Below are the distance to the site's neighbours, gap between filled and empty levels, maximum atomic spin moment and change in volume per atom of 8 phosphorus-doped crystals that contain oxygen, obtained from PBEsol calculations in Quantum ESPRESSO 7.5.

| crystal | crystal structure | defect | mean distance to neighbours (Å) | gap between filled and empty levels (eV) | max. spin moment of an atom (μB) | change in volume (%) |
|---|---|---|---|---|---|---|
| Zn2CdO3 | P6_3mc | P-doped, cell of 36 atoms | 2.40 | 0.000 | 0.277 | 2.363 |
| MgZnCdO3 | P3m1 | P-doped, cell of 36 atoms | 2.46 | 0.000 | 0.346 | 2.534 |
| CrBO3 | R-3c | P-doped, cell of 40 atoms | 1.83 | 0.935 | 2.387 | 3.556 |
| SnO2 | I4_1/amd | P-doped, cell of 30 atoms | 2.45 | 0.368 | 0.444 | 3.861 |
| ZnCdSiO4 | I2_12_12_1 | P-doped, cell of 28 atoms | 2.21 | 0.674 | 0.310 | 4.372 |
| ScZnGaO4 | R3m | P-doped, cell of 28 atoms | 2.45 | 0.000 | 0.282 | 4.497 |
| GeO2 | P4_2/mnm | P-doped, −2% biaxial strain in the (001) plane, cell of 24 atoms | 2.19 | 0.309 | 0.307 | 4.729 |
| ScAl2GaO6 | Imm2 | P-doped, cell of 40 atoms | 2.31 | 0.423 | 0.280 | 4.864 |

Crystals with a larger distance to the site's neighbours tend to have a smaller gap between filled and empty levels. The trend does not hold for P-doped ScAl2GaO6 relative to P-doped GeO2. The distance to the site's neighbours is larger for P-doped ScAl2GaO6 (2.31 Å) than for P-doped GeO2 (2.19 Å), while the gap between filled and empty levels is larger for P-doped ScAl2GaO6 (0.423 eV) than for P-doped GeO2 (0.309 eV). Splitting the table into the 4 crystals that contain zinc and the rest gives a mean gap between filled and empty levels of 0.169 eV for the first group and 0.509 eV for the second.